Formation energy, band gap on the k-point mesh, volume per atom and maximum atomic spin moment of crystals of space group R-3

Below are the formation energy, band gap on the k-point mesh, volume per atom and maximum atomic spin moment of 18 crystals of space group R-3. They were calculated with PBE+U. The program was VASP. Zero stands for any gap under 0.1 eV.

\begin{tabular}{lrrrr}
\hline
crystal & formation energy (eV/atom) & gap on the k-point mesh (eV) & volume per atom (Å³) & max. spin moment of an atom (μB) \\
\hline
RbCoPO4 & -2.33 & 2.91 & 15.0 & 2.7 \\
Cr6WO12 & -1.91 & 1.27 & 14.8 & 3.0 \\
Gd6WO12 & -3.61 & 3.45 & 14.5 & 6.8 \\
BaMn2As2O8 & -2.21 & 2.42 & 14.3 & 4.6 \\
BaCo2As2O8 & -1.98 & 2.25 & 13.7 & 2.7 \\
Na2MnNiF6 & -2.79 & 3.79 & 12.9 & 4.7 \\
BaNi2P2O8 & -2.56 & 4.48 & 12.3 & 1.8 \\
KYNi6O8 & -1.37 & 1.40 & 11.8 & 1.8 \\
Cr3FeO7 & -1.94 & 0.00 & 11.7 & 4.2 \\
LuCo6AgO8 & -1.42 & 0.88 & 11.5 & 2.6 \\
NaTi2Cr6O13 & -2.56 & 0.00 & 11.4 & 3.1 \\
Cr8AgO13 & -2.06 & 0.00 & 11.2 & 2.9 \\
SrV3Mn4O12 & -2.25 & 0.00 & 10.9 & 4.0 \\
CdCoC2O6 & -1.72 & 2.63 & 10.8 & 2.8 \\
MgMn7O12 & -2.01 & 0.00 & 10.4 & 4.0 \\
KV4Cu3O12 & -1.91 & 0.00 & 10.2 & 0.9 \\
MnCuO3 & -1.43 & 0.00 & 10.1 & 3.4 \\
MnCo3B4O12 & -2.10 & 0.72 & 8.9 & 3.3 \\
\hline
\end{tabular}

The table shows a tendency. The volume per atom mostly grows with the band gap on the k-point mesh. Compare BaNi2P2O8 with Cr6WO12. The band gap on the k-point mesh is larger for BaNi2P2O8 (4.48 eV against 1.27 eV). The volume per atom is smaller for BaNi2P2O8 (12.3 Å³ against 14.8 Å³). This runs against the tendency.